**Antimony vacancies in crystals that contain antimony, with outward shift of the neighbours and maximum shift of a host atom**

Each of the 11 antimony vacancies in crystals that contain antimony in this table has its outward shift of the neighbours and maximum shift of a host atom given, calculated with PET-OMat-S in UPET.

| crystal | crystal structure | defect | mean outward shift of neighbours (Å) | max. shift of a host atom (Å) |
|---|---|---|---|---|
| Nb3Sb | Pm-3n | Sb vacancy, cell of 31 atoms | -0.076 | 0.078 |
| Li6BiSb | R-3m | Sb vacancy, −0.5% biaxial strain in the (0001) plane, cell of 31 atoms | -0.072 | 0.156 |
| AlSb | zinc blende | Sb vacancy, cell of 31 atoms | -0.300 | 0.300 |
| NiSbO3 | R3 | Sb vacancy (site 2 of 2), cell of 39 atoms | 0.018 | 0.309 |
| Al3SbAs2 | P3m1 | Sb vacancy (site 2 of 2), cell of 35 atoms | -0.251 | 0.510 |
| Ga3InSb4 | Amm2 | Sb vacancy (next to 4 Ga), cell of 31 atoms | -0.032 | 0.603 |
| Al2Ga2In3Sb7 | R3m | Sb vacancy (site 5 of 7), cell of 41 atoms | -0.350 | 0.669 |
| Al6Sb5As | Pm | Sb vacancy (site 4 of 5), cell of 23 atoms | -0.202 | 0.765 |
| Al2GaSb3 | P3m1 | Sb vacancy (next to 3 Al and 1 Ga), cell of 23 atoms | -0.054 | 0.824 |
| Sb2S3 | – | Sb vacancy (3-fold site), sheet, cell of 29 atoms | 0.323 | 1.207 |
| AlB4Sb5 | Imm2 | Sb vacancy (next to 3 B), cell of 29 atoms | -0.103 | 2.818 |

The outward shift of the neighbours ranges from -0.350 Å for the Sb vacancy in Al2Ga2In3Sb7 up to 0.323 Å for the Sb vacancy in Sb2S3. Sorting by outward shift of the neighbours does not bring the maximum shift of a host atom into any clear order. Mean outward shift of the neighbours: -0.210 Å for the 6 crystals that contain aluminium, 0.032 Å for all others.